## Crystals of three elements compared by minimum direct gap and volume per atom

This table gives calculated minimum direct gap and volume per atom of 15 crystals of three elements. The calculations were done with r2SCAN in VASP 6.6.1. The mean atomic mass needs no calculation, since it follows from each formula.

| crystal | structure | minimum direct gap (eV) | volume per atom (Å³) | mean atomic mass (u) |
|---|---|---|---|---|
| SiCO4 | I4_1md | 5.864 | 9.459 | 17.35 |
| SnSiO4 | Cmmm | 2.983 | 9.861 | 35.13 |
| CdTiO3 | Pnma | 2.616 | 11.058 | 41.65 |
| AgNbO3 | C2/m | 2.067 | 14.229 | 49.75 |
| SiPbC2 | P6_3mc | 0.842 | 14.271 | 64.83 |
| B5Sb3As2 | Imm2 | 0.912 | 16.318 | 56.92 |
| ZnBeS2 | R3m | 3.880 | 16.991 | 34.63 |
| Mg5ZnS6 | Cmmm | 2.135 | 17.303 | 31.61 |
| BaAg2O2 | P-3m1 | 0.381 | 17.510 | 77.01 |
| ScAuSi | half-Heusler | 1.711 | 19.493 | 90.00 |
| Al3SbP2 | Imm2 | 0.978 | 23.129 | 44.11 |
| In2AsP | Cm | 0.513 | 27.083 | 83.88 |
| Ba2NCl | R-3m | 1.262 | 27.738 | 81.03 |
| Ge2PbTe3 | Immm | 0.564 | 29.419 | 122.54 |
| Cd3PbTe4 | R3m | 1.365 | 38.054 | 131.85 |

At 38.054 Å³, the volume per atom of Cd3PbTe4 is the largest in the table. At 9.459 Å³, that of SiCO4 is the smallest. Crystals with higher mean atomic masses mostly have larger volumes per atom as well. Compare AgNbO3 and Mg5ZnS6. With 49.75 u, the mean atomic mass of AgNbO3 is higher than the 31.61 u of Mg5ZnS6, yet its volume per atom, 14.229 Å³, is smaller than 17.303 Å³. SiPbC2 and Al3SbP2 also run against the trend. The mean atomic mass of SiPbC2 is higher (64.83 u against 44.11 u), but the volume per atom of SiPbC2, 14.271 Å³, is smaller than the 23.129 Å³ found for Al3SbP2. The 5 crystals that contain oxygen have a mean volume per atom of 12.423 Å³, the others one of 22.980 Å³.